For 13 films that contain arsenic I computed the ionisation energy, band gap and electron affinity with PBEsol+D3(BJ) in GPAW, and the results are collected in the table below. The geometries used here come from an earlier relaxation with PBEsol.

| crystal | crystal structure | film | ionisation energy (eV) | band gap (eV) | electron affinity (eV) |
|---|---|---|---|---|---|
| Ga2AsP(11-20) | P3m1 | 7.8 Å | 5.33 | 1.554 | 3.77 |
| In3SbAsP(010) | Imm2 | 8.7 Å | 4.63 | 0.725 | 3.91 |
| Ga4Sb2AsP(11-20) | – | 8 Å, P at the surface | 4.75 | 0.845 | 3.91 |
| InAs(110) | zinc blende | 8.6 Å | 4.86 | 0.935 | 3.92 |
| Ga3SbAs2(010) | Imm2 | 18.5 Å | 4.50 | 0.551 | 3.95 |
| In20Sb2As3P15(11-20) | – | 10 Å, Sb at the surface | 4.96 | 0.921 | 4.04 |
| Ga3Sb2As(10-10) | – | 11 Å, As at the surface | 4.75 | 0.645 | 4.11 |
| Ga2InAsP2(010) | Imm2 | 8.0 Å | 4.97 | 0.798 | 4.17 |
| AlGaSbAs(11-20) | R3m | 12.6 Å | 4.84 | 0.645 | 4.20 |
| MgSiAs2(11-20) | P3m1 | 10.1 Å | 4.71 | 0.417 | 4.30 |
| AlInAs2(11-20) | R3m | 10.4 Å | 5.14 | 0.790 | 4.35 |
| Al2GaAsP2(010) | Imm2 | 11.7 Å | 5.33 | 0.959 | 4.37 |
| Cd2As2O7(110) | C2/m | 16.4 Å | 7.11 | 1.782 | 5.32 |

On the whole, a larger band gap goes along with a higher ionisation energy in this set. This does not hold for InAs(110) and AlInAs2(11-20): the band gap of InAs(110) is larger (0.935 eV compared with 0.790 eV), but its ionisation energy is lower, 4.86 eV against 5.14 eV. The band gap spans from 0.417 eV for MgSiAs2(11-20) up to 1.782 eV for Cd2As2O7(110).